# Values of effective electron mass, refractive index at 193 nm and lattice parameter b calculated for crystals of space group Amm2

For 6 crystals of space group Amm2, the effective electron mass, refractive index at 193 nm and lattice parameter b were calculated with r2SCAN. The calculations were performed with VASP, and the results are collected in the table.

```
crystal       electron mass (mₑ)  refractive index at 193 nm  b (Å)
Mg4GaInAg2S8               0.242                       2.679  8.145
Ba3CdO4                    0.284                       2.144  7.857
Li8GeSnO8                  0.614                       1.904  7.944
TlSbF8                     0.388                       1.540  6.451
VTlF8                      0.557                       1.467  6.213
In12FeOs3                  0.856                       0.950  9.860
```

The refractive indices at 193 nm and effective electron masses in the table are broadly anticorrelated: crystals with a higher refractive index at 193 nm mostly show a smaller effective electron mass. An exception to this trend is Li8GeSnO8: its refractive index at 193 nm is higher than that of TlSbF8 (1.904 vs 1.540), yet its effective electron mass is larger (0.614 mₑ vs 0.388 mₑ).